The elastic constant C13 and band gap of 9 crystals of three elements were calculated with r2SCAN by means of VASP. The values are reported in the table below.

```json
[
  {"crystal": "AlIn2Bi3", "structure": "P3m1", "C13 (GPa)": 22, "band gap (eV)": 0.00},
  {"crystal": "In2SbAs", "structure": "P-4m2", "C13 (GPa)": 39, "band gap (eV)": 0.00},
  {"crystal": "ScInTe2", "structure": "R-3m", "C13 (GPa)": 21, "band gap (eV)": 0.00},
  {"crystal": "Cd2HgSe3", "structure": "P3m1", "C13 (GPa)": 36, "band gap (eV)": 0.28},
  {"crystal": "Cd2HgTe3", "structure": "P3m1", "C13 (GPa)": 27, "band gap (eV)": 0.39},
  {"crystal": "GaB2As3", "structure": "P3m1", "C13 (GPa)": 41, "band gap (eV)": 0.42},
  {"crystal": "Cd2HgS3", "structure": "P3m1", "C13 (GPa)": 43, "band gap (eV)": 0.74},
  {"crystal": "Cd2TeSe", "structure": "I-42d", "C13 (GPa)": 40, "band gap (eV)": 1.02},
  {"crystal": "Mg2TeS", "structure": "I-42d", "C13 (GPa)": 42, "band gap (eV)": 3.12}
]
```

The highest elastic constant C13 in the table is found for Cd2HgS3 (43 GPa), and the lowest elastic constant C13 for ScInTe2 (21 GPa). A tendency is seen for the band gap to increase with the elastic constant C13: crystals with a higher elastic constant C13 mostly show a larger band gap.

The tendency does not hold for In2SbAs and Cd2HgTe3. Here In2SbAs has the higher elastic constant C13 (39 GPa, against 27 GPa for Cd2HgTe3), but its band gap, 0.00 eV, is smaller than the 0.39 eV found for Cd2HgTe3. The 3 crystals that contain indium have a mean elastic constant C13 of 27 GPa, while the mean for the remaining crystals is 38 GPa. In the series Cd2HgS3 43 GPa, Cd2HgSe3 36 GPa, Cd2HgTe3 27 GPa, in which a single element is replaced by the next one down its group, the elastic constant C13 falls at each step.